Here we compare 9 lithium interstitials in crystals that contain sulfur by their maximum shift of a host atom, defect formation energy and maximum gap near the Fermi level. The values are not measured but calculated, with PBE+D3(BJ) in VASP 6.6.1.

```
crystal,crystal structure,defect,max. shift of a host atom (Å),defect formation energy (eV),max. gap near the Fermi level (eV)
SbSI,Pnma,"Li interstitial, cell of 25 atoms",0.22,-0.7,1.5
HfSnS4,P-3m1,"Li interstitial, cell of 25 atoms",0.20,-1.8,0.9
WS2,P6_3/mmc,"Li interstitial, cell of 25 atoms",0.94,-0.4,0.8
W2Se3S,P3m1,"Li interstitial, cell of 25 atoms",0.97,-0.3,0.8
W3MoS8,Pmm2,"Li interstitial, cell of 25 atoms",0.94,-0.5,0.8
WMoS4,P-6m2,"Li interstitial, cell of 25 atoms",0.08,-0.6,0.8
Mo2Se3S,P3m1,"Li interstitial, cell of 25 atoms",0.08,-0.7,0.7
WTeS,P-3m1,"Li interstitial, −2.25% biaxial strain in the (0001) plane, cell of 25 atoms",0.06,-1.1,0.5
BiSb3Te3S3,Cm,"Li interstitial, cell of 31 atoms",0.38,-0.9,0.4
```

Of all the crystals listed, the Li interstitial in W2Se3S has the largest maximum shift of a host atom (0.97 Å) and the Li interstitial in WTeS the smallest (0.06 Å). As a rule, though not always, the crystals whose defect formation energy is higher are also those whose maximum shift of a host atom is larger. The tendency has exceptions. One is the Li interstitial in WMoS4, which has a higher defect formation energy than the Li interstitial in BiSb3Te3S3 (-0.6 eV against -0.9 eV) but a maximum shift of a host atom of 0.08 Å, smaller than the 0.38 Å of the Li interstitial in BiSb3Te3S3. Averaged over the 5 crystals that contain tungsten, the maximum shift of a host atom is 0.60 Å. Over the remaining crystals it is 0.22 Å.

The defects are neutral, and their energies refer to atoms exchanged with the pure elements.